Degree of spin polarisation near the Fermi level and formation energy of crystals of space group Pmn2_1

This table holds calculated degree of spin polarisation near the Fermi level and formation energy for 6 crystals of space group Pmn2_1. The method was PBEsol, and the program was VASP 6.6.1. The mean atomic masses are fixed by the formulas and were not calculated.

| crystal | degree of spin polarisation (%) | formation energy (eV/atom) | mean atomic mass (u) |
|---|---|---|---|
| MnCoTeC | 11.9 | 0.1935 | 63 |
| TiSiN | 13.5 | -0.6377 | 30 |
| FeRuTeC | 35.9 | 0.4233 | 74 |
| TiMnSi2 | 46.2 | -0.5946 | 40 |
| MnFeP2 | 50.0 | -0.7497 | 43 |
| VSeO | 65.4 | -1.3872 | 49 |

Where the formation energy is higher, the degree of spin polarisation near the Fermi level is mostly lower. FeRuTeC and MnCoTeC go against this tendency. The formation energy of FeRuTeC is 0.4233 eV/atom and that of MnCoTeC is 0.1935 eV/atom, but the degree of spin polarisation near the Fermi level of FeRuTeC, 35.9 %, is higher than that of MnCoTeC, 11.9 %. FeRuTeC has the highest formation energy in the table, 0.4233 eV/atom. The lowest belongs to VSeO, with -1.3872 eV/atom.